### Minimum direct gap and volume per atom for crystals that contain titanium

This page collects calculated minimum direct gap and volume per atom for 7 crystals that contain titanium. The calculations used revTPSS as implemented in VASP.

| crystal | structure | minimum direct gap (eV) | volume per atom (Å³) |
|---|---|---|---|
| BaCaTi2O6 | Amm2 | 2.34 | 12.3 |
| TiSi3Ge4 | P-43m | 0.65 | 22.6 |
| TiCoSb | half-Heusler | 1.84 | 16.4 |
| SrTiO3 | P6_3/mmc | 1.88 | 12.5 |
| Hf3TiO8 | P-43m | 3.54 | 10.7 |
| SrTiO3 | I4/mcm | 1.99 | 12.1 |
| ZrTiPb2O6 | P4/mmm | 1.71 | 13.4 |

There is a general tendency for the volume per atom to be smaller in crystals where the minimum direct gap is larger. BaCaTi2O6 and SrTiO3 (I4/mcm) break the pattern. BaCaTi2O6 has the larger minimum direct gap, 2.34 eV to 1.99 eV, but its volume per atom is larger, 12.3 Å³ to 12.1 Å³.